Each row gives the change in volume per atom and distance to the site's neighbours of one of 10 point defects in crystals that contain silicon, as calculated with PBE in the unnamed plane-wave code.

\begin{tabular}{lrrrr}
\hline
crystal & crystal structure & defect & change in volume (\%) & mean distance to neighbours (Å) \\
\hline
Si5C & C2/m & P-doped, cell of 36 atoms & 3.009 & 1.9411 \\
SiSn & R3m & In-doped, cell of 30 atoms & 1.740 & 2.7805 \\
Si4GeC5 & P3m1 & Ga-doped, cell of 40 atoms & 0.989 & 2.0076 \\
Si3Ge3Sn2 & Cm & Sb-doped, cell of 32 atoms & 0.592 & 2.6824 \\
CrWSi2Ge2 & Amm2 & Ga-doped, cell of 36 atoms & 0.549 & 2.6823 \\
TiSi & Pnma & 25\% Ta & 0.529 & 2.6529 \\
TiTaSi4 & C2/m & Ge-doped, cell of 36 atoms & 0.510 & 2.6437 \\
Zr3Co2Ni2Si5 & Pmm2 & Fe-doped, cell of 24 atoms & 0.079 & 2.5187 \\
ZrTi3Si4 & Pm & Sc-doped, −2.4\% biaxial strain in the (100) plane, cell of 32 atoms & -0.034 & 2.6829 \\
Si8Ge3Sn & Cm & B-doped, cell of 24 atoms & -3.685 & 2.1243 \\
\hline
\end{tabular}

No clear link between distance to the site's neighbours and change in volume per atom appears here.